The table below lists the band gap, electron affinity and ionisation energy of 15 films with (010) faces, calculated with HSE06@PBE in GPAW. Before these calculations, all structures were relaxed with r2SCAN.

```
crystal         crystal structure    film  band gap (eV)  electron affinity (eV)  ionisation energy (eV)
Au2O3(010)                   Fdd2   6.4 Å           1.03                    6.33                     7.4
GeSnO4(010)                  Cmmm  13.3 Å           2.67                    6.11                     8.8
SiGeO4(010)                  Cmmm  12.3 Å           4.37                    4.75                     9.1
AlIn2As3(010)                Imm2   6.3 Å           1.10                    4.25                     5.3
Ag2S(010)                    Cmcm  10.4 Å           2.51                    4.21                     6.7
ZnCdHgTe3(010)               Imm2   6.7 Å           1.87                    3.61                     5.5
ZnBeHgTe3(010)                 Cm   6.4 Å           2.30                    3.36                     5.7
Ca2PbO4(010)                 Pbam  14.6 Å           2.81                    3.24                     6.1
NaNO2(010)                   Imm2   5.4 Å           4.47                    3.19                     7.7
MgZnO2(010)                Pmc2_1  22.4 Å           3.45                    3.06                     6.5
InI(010)                     Cmcm   6.2 Å           2.73                    2.46                     5.2
CaCl2(010)                   Pnnm  12.8 Å           6.72                    2.09                     8.8
CaF2(010)                  Pmc2_1   8.3 Å           7.97                    1.74                     9.7
ZrHfO4(010)                  Pmmn   7.1 Å           5.46                    1.61                     7.1
PbF2(010)                    Pnma   9.6 Å           5.53                    1.60                     7.1
```

The largest electron affinity in the table belonged to Au2O3(010), at 6.33 eV, and the smallest to PbF2(010), at 1.60 eV. A larger electron affinity mostly went together with a smaller band gap. Against the tendency, SiGeO4(010) shows a larger electron affinity than ZnBeHgTe3(010) (4.75 eV vs. 3.36 eV), while its band gap is larger (4.37 eV vs. 2.30 eV). Comparing GeSnO4(010) with ZnCdHgTe3(010) gave one more exception. For GeSnO4(010), the electron affinity was larger (6.11 eV as opposed to 3.61 eV), whereas the band gap was larger (2.67 eV as opposed to 1.87 eV). Of the entries, 3 contain calcium. Their mean electron affinity was 2.36 eV, against 3.71 eV for the others.